Effective hole mass and band gap of crystals that contain carbon

The effective hole mass and band gap given below for 6 crystals that contain carbon come from calculations with PBEsol in VASP 6.6.1.

| crystal | hole mass (mₑ) | band gap (eV) |
|---|---|---|
| Si4SnC5 (I-4) | 0.48 | 1.535 |
| SiC3N4 (Pm) | 0.70 | 1.305 |
| Ga2CS (P3m1) | 0.34 | 1.117 |
| Cs4CuRhC4 (P-3m1) | 0.74 | 0.977 |
| TiSi6C7 (R3m) | 0.81 | 0.858 |
| ZrSi7C8 (P3m1) | 0.90 | 0.808 |

The largest band gap in the table belongs to Si4SnC5, at 1.535 eV, while ZrSi7C8 has the smallest, at 0.808 eV. On the whole, crystals with a larger band gap tend to have a smaller effective hole mass, although the trend is not without exceptions. Si4SnC5 and Ga2CS go against this tendency: with a band gap of 1.535 eV, Si4SnC5 exceeds Ga2CS (1.117 eV) in this respect, yet its effective hole mass, 0.48 mₑ, is larger than that of Ga2CS, 0.34 mₑ.